Calculations with rVV10 in the unnamed code provided the change in volume per atom and substitution energy of the 10 point defects in crystals that contain tellurium in the table.

| crystal | crystal structure | defect | change in volume (%) | substitution energy (eV) |
|---|---|---|---|---|
| SnSb2Te2Se2 | R3m | Li-doped, cell of 28 atoms | -1.94 | -0.67 |
| In3Te4 | R-3m | P-doped, cell of 28 atoms | -1.84 | 0.96 |
| SiTe2 | CdI2 type | As-doped, cell of 54 atoms | -0.78 | 0.46 |
| Ge3Bi2Te6 | Cm | B-doped, cell of 33 atoms | -0.75 | 2.24 |
| GeBiTe3 | P-31m | Se-doped, cell of 30 atoms | -0.73 | -0.25 |
| Y2Ge2Te5 | P-3m1 | Al-doped, cell of 36 atoms | -0.41 | 0.09 |
| WMo2Te4Se2 | P-6m2 | Bi-doped, cell of 36 atoms | 0.08 | 1.27 |
| Bi2Sb2Te3Se3 | R3m | Br-doped, cell of 40 atoms | 0.19 | -0.35 |
| Mo4Te5S3 | Cm | Cl-doped, cell of 24 atoms | 0.51 | 0.76 |
| Bi2Te2S | R-3m | I-doped, cell of 35 atoms | 1.10 | -0.24 |

With 2.24 eV, the substitution energy of B-doped Ge3Bi2Te6 is the highest in the set. With -0.67 eV, that of Li-doped SnSb2Te2Se2 is the lowest. Sorting the crystals by change in volume per atom does not produce any clear ordering in substitution energy.